Results for films with (11-20) faces: band gap and surface energy relative to the bulk and H2

This table holds calculated band gap and surface energy relative to the bulk and H2 for 9 films with (11-20) faces. The calculations used PBEsol and were run in GPAW 26.7.0.

```
crystal,crystal structure,film,band gap (eV),surface energy against bulk and H2 (J/m²)
Ge3Sn(11-20),R3m,"8.3 Å, H-capped",0.7,0.356
Si3Ge(11-20),P3m1,"3.9 Å, H-capped",2.8,0.217
SiGe4Sn(11-20),P3m1,"6.1 Å, H-capped",1.2,0.294
Si2Ge(11-20),P3m1,"7.8 Å, H-capped",1.1,0.223
SiGe3(11-20),P3m1,"9.9 Å, H-capped",1.1,0.318
Ge(11-20),P6_3/mmc,"12.0 Å, H-capped",0.8,0.381
Si3Sn(11-20),P3m1,"8.0 Å, H-capped",1.5,0.133
SiGe(11-20),wurtzite,"3.9 Å, H-capped",2.9,0.254
Si5Sn(11-20),P3m1,"6.0 Å, H-capped",1.4,0.127
```

At the top of the surface energy relative to the bulk and H2 range is Ge(11-20) with 0.381 J/m², and at the bottom is Si5Sn(11-20) with 0.127 J/m². Crystals with a higher surface energy relative to the bulk and H2 mostly have a smaller band gap. An exception to this is SiGe(11-20). Its surface energy relative to the bulk and H2 (0.254 J/m²) is higher than that of Si5Sn(11-20) (0.127 J/m²), yet its band gap (2.9 eV) is larger than the 1.4 eV of Si5Sn(11-20).